Data set of elastic constant C13, elastic constant C12 and formation energy for crystals of space group P3m1 that contain sulfur

The elastic constant C13, elastic constant C12 and formation energy given here for 13 crystals of space group P3m1 that contain sulfur were obtained by calculation, using PBE+D3(BJ) as implemented in the unnamed plane-wave code.

```json
[
  {"crystal": "NbWTeS3", "C13 (GPa)": 22.70, "C12 (GPa)": 91.3, "formation energy (eV/atom)": -0.81},
  {"crystal": "PtSeS", "C13 (GPa)": 38.93, "C12 (GPa)": 63.6, "formation energy (eV/atom)": -0.42},
  {"crystal": "WMoSeS3", "C13 (GPa)": 11.22, "C12 (GPa)": 49.4, "formation energy (eV/atom)": -0.88},
  {"crystal": "NbWTe2S2", "C13 (GPa)": 15.02, "C12 (GPa)": 33.9, "formation energy (eV/atom)": -0.62},
  {"crystal": "ZrNb2SnS8", "C13 (GPa)": 10.84, "C12 (GPa)": 32.5, "formation energy (eV/atom)": -1.08},
  {"crystal": "HfTaSeS3", "C13 (GPa)": 8.94, "C12 (GPa)": 29.5, "formation energy (eV/atom)": -1.32},
  {"crystal": "Zr2SeS3", "C13 (GPa)": 9.14, "C12 (GPa)": 25.9, "formation energy (eV/atom)": -1.59},
  {"crystal": "Ga3InSeS3", "C13 (GPa)": 10.45, "C12 (GPa)": 25.9, "formation energy (eV/atom)": -0.64},
  {"crystal": "Hf2SeS3", "C13 (GPa)": 8.25, "C12 (GPa)": 25.5, "formation energy (eV/atom)": -1.60},
  {"crystal": "Zr2Se3S", "C13 (GPa)": 9.84, "C12 (GPa)": 23.2, "formation energy (eV/atom)": -1.43},
  {"crystal": "Ga4TeSe2S", "C13 (GPa)": 11.40, "C12 (GPa)": 23.2, "formation energy (eV/atom)": -0.50},
  {"crystal": "Al4Te2SeS", "C13 (GPa)": 11.60, "C12 (GPa)": 22.7, "formation energy (eV/atom)": -0.48},
  {"crystal": "In2TeS", "C13 (GPa)": 14.46, "C12 (GPa)": 19.5, "formation energy (eV/atom)": -0.39}
]
```

In2TeS has the highest formation energy in this set, -0.39 eV/atom, while Hf2SeS3 has the lowest, -1.60 eV/atom. There is a tendency, with some exceptions, for the elastic constant C13 to be higher in crystals where the formation energy is higher.

Compare Ga4TeSe2S with NbWTeS3. Although Ga4TeSe2S has the higher formation energy (-0.50 eV/atom, against -0.81 eV/atom for NbWTeS3), its elastic constant C13 of 11.40 GPa is lower than the 22.70 GPa of NbWTeS3. Averaged over the 3 crystals that contain zirconium, the formation energy is -1.37 eV/atom. For the remaining crystals the mean is -0.77 eV/atom. The calculations say nothing about whether all of these crystals can be made, and a few of them exist only on paper.